**Log entry: Young's modulus and formation energy of crystals of four elements**

This entry collects 18 crystals of four elements. For each one I list the Young's modulus and formation energy, calculated in UPET 0.3.1 at the PET-MAD-S 1.6+D3(BJ) level.

```
crystal      structure  Young's modulus (GPa)  formation energy (eV/atom)
YSc2InN4          Cccm                 305.01                       -1.64
Sc3Al2InN6          Cm                 304.69                       -1.56
ZrHfSi2S2         Imma                 219.06                       -1.41
SrCa2SbN        P4/mmm                 113.88                       -1.29
ZnCdGeS4          Imma                  70.06                       -0.61
Mg2Zn3SeS4         R3m                  69.17                       -1.27
ZnAlInS4           I-4                  65.69                       -1.09
GeSn2Se4S2          Cm                  48.57                       -0.38
BiSb3Te2Se4         Cm                  47.69                       -0.25
ZnIn4CdSe8          C2                  46.05                       -0.73
Sc2In2As3F3         C2                  45.16                       -1.88
Ga3In5Se6S2       P3m1                  44.09                       -0.69
ZnCd3Te3S          R3m                  39.54                       -0.60
KLaBrCl3           R3m                  29.88                       -2.59
Cs2Pb2BrCl5     I4/mmm                  26.52                       -1.80
Rb4B4Se5S7          P1                  26.50                       -0.85
Cs2Pb2Br5Cl     I4/mmm                  23.64                       -1.68
HfTiBrCl7           P1                  17.90                       -1.97
```

The formation energy of BiSb3Te2Se4, -0.25 eV/atom, is the highest formation energy here, while that of KLaBrCl3, -2.59 eV/atom, is the lowest formation energy. The formation energy does not follow the Young's modulus in any obvious way here. The Young's modulus hardly separates Cs2Pb2BrCl5 from Rb4B4Se5S7 (26.52 GPa against 26.50 GPa), while the formation energy does: -1.80 eV/atom against -0.85 eV/atom. Mean formation energy: -2.01 eV/atom over the 4 crystals that contain chlorine, -1.02 eV/atom over all others.